Values of band gaps for 7 crystals of space group R-3c. They were calculated in the unnamed code with B3LYP. Relaxation of the structures was done earlier, with PBE. Mean atomic mass does not depend on the calculations. The formula fixes it.

| crystal | mean atomic mass (u) | band gap (eV) |
|---|---|---|
| In2O3 | 56 | 2.8 |
| ScBS3 | 30 | 2.8 |
| Sc2O3 | 28 | 6.2 |
| CoCO3 | 24 | 4.4 |
| NiCO3 | 24 | 5.3 |
| MnCO3 | 23 | 5.4 |
| ScBO3 | 21 | 6.4 |

There is a tendency here. Crystals with a larger band gap usually have a lower mean atomic mass. An example that breaks the trend is Sc2O3, whose band gap of 6.2 eV is larger than the 4.4 eV of CoCO3, but whose mean atomic mass of 28 u is higher than the 24 u of CoCO3.